### A table of densities for crystals that contain sulfur

For 14 crystals that contain sulfur we calculated the densities with MACE-MPA-0, using MACE 0.3.16, and the results are collected in the table below. The mean atomic mass is not a result of the calculations but follows directly from the formula. Calculations of this kind leave open whether every crystal here can be made, and some of them exist only on paper.

```
crystal       structure  density (g/cm³)  mean atomic mass (u)
Ga2Ag2SeS3           C2            4.766                 66.29
CsLiH4SO5            Cm            2.576                 21.33
Na3AgGe2S6           P1            2.845                 42.87
Na3InS2            Pmmm            2.351                 41.32
Cd3SO2            P-3m1            7.020                 66.88
La3AgGeS7          P6_3            4.827                 68.47
BaLi2S2           P-3m1            3.081                 43.07
CoS           NiAs type            6.126                 45.50
SnBiPS6              R3            4.427                 61.22
Mn3Co3S8           R-3m            4.625                 42.72
ZnBeS2            P-6m2            3.233                 34.63
LiBiS2           P4/mmm            5.291                 70.01
BaCa2PbBiSbS       I4mm            5.380                112.50
Zr2HfTiS8         P-4m2            4.582                 55.44
```

There is a general tendency for the density to be higher where the mean atomic mass is higher. Ga2Ag2SeS3 and CoS run against this tendency. Although the mean atomic mass of Ga2Ag2SeS3 is higher, 66.29 u as against 45.50 u, its density (4.766 g/cm³) is lower than that of CoS (6.126 g/cm³). Density is the mean atomic mass divided by the volume per atom, and this explains why Ga2Ag2SeS3 is less dense than CoS despite its heavier atoms: each atom takes up more room, 23.095 Å³ compared with 12.333 Å³. Cd3SO2 stands out with the highest density, 7.020 g/cm³, whereas the lowest value, 2.351 g/cm³, is found for Na3InS2. A similar mean atomic mass, 66.29 u for Ga2Ag2SeS3 and 66.88 u for Cd3SO2, does not mean a similar density here: the values are 4.766 g/cm³ and 7.020 g/cm³.